### A table of minimum direct gaps for crystals of space group P3m1

Below are calculated values of the minimum direct gaps for 20 crystals of space group P3m1, obtained with PBE in VASP. Before the calculations, the structures were relaxed with a different method, PBEsol. The mean atomic mass needs no calculation, as it follows from the formula alone.

```
crystal        minimum direct gap (eV)  mean atomic mass (u)
TiSi3O8                            4.4                  21.7
AlGaB2N4                           3.8                  21.8
Si3GeO8                            4.7                  23.7
AlBP2                              1.2                  24.9
ZrSi3O8                            4.6                  25.3
CaMgZnO3                           2.0                  29.6
MgZnO2                             1.8                  30.4
HfSi3O8                            4.5                  32.6
Mg3Zn2CdO6                         0.9                  34.3
InBN2                              0.8                  38.4
GaAlP2                             1.7                  39.7
Mg2SeS                             2.9                  39.9
Mg3Zn2HgO6                         0.2                  41.7
SiGe                               0.8                  50.4
Y3ScGa4In4N12                      1.4                  50.7
Mg2HgS3                            0.7                  57.6
Ge2SnS3                            0.2                  60.0
MgZnPI                             0.9                  61.9
Cd2SeS                             0.8                  84.0
AlTlAsP                            0.2                  84.3
```

The minimum direct gap tends to run against the mean atomic mass, being smaller for most crystals whose mean atomic mass is higher. Mg2SeS and AlBP2 go against this tendency: with a mean atomic mass of 39.9 u, Mg2SeS exceeds AlBP2 (24.9 u) in this respect, yet its minimum direct gap, 2.9 eV, is larger than that of AlBP2, 1.2 eV. Along TiSi3O8 4.4 eV, ZrSi3O8 4.6 eV, HfSi3O8 4.5 eV, with only one element changing down its group, the minimum direct gap shows no monotonic trend. Averaged over the 5 crystals that contain silicon, the minimum direct gap is 3.8 eV, whereas the remaining crystals average 1.3 eV. A similar mean atomic mass, 24.9 u for AlBP2 and 25.3 u for ZrSi3O8, does not mean a similar minimum direct gap here: the values are 1.2 eV and 4.6 eV.